Densities of states near the Fermi level across crystals of two elements

Here we have 13 crystals of two elements, and the table gives their densities of states near the Fermi level as we calculate them with PBEsol in FLEUR MaX-R8.1. The geometry comes from another method: we relax each crystal structure with PBE before computing anything else. Unlike the other columns, the mean atomic mass follows from the formula rather than from the calculations.

| crystal | DOS within 0.2 eV of the Fermi level (states/eV per atom) | mean atomic mass (u) |
|---|---|---|
| SrSi2 (I4_1/amd) | 0.310 | 47.93 |
| FeNi5 (P-3m1) | 1.396 | 58.22 |
| ZrGa2 (Cmmm) | 0.348 | 76.89 |
| MoGe (P6/mmm) | 0.608 | 84.29 |
| Cu3Pd5 (I4/mmm) | 0.834 | 90.34 |
| Cu2Pd5 (C2/m) | 1.271 | 94.17 |
| MgW (Cmmm) | 0.590 | 104.07 |
| InAg2 (Amm2) | 0.301 | 110.19 |
| PdSn4 (Ccce) | 0.336 | 116.25 |
| Hf2Nb (P-3m1) | 0.977 | 149.96 |
| Pd2Pt3 (R-3m) | 1.898 | 159.62 |
| In3Au7 (C2) | 0.283 | 172.32 |
| LaIr5 (P6/mmm) | 1.318 | 183.34 |

Sorting by density of states near the Fermi level doesn't sort the crystals by mean atomic mass in any clear way.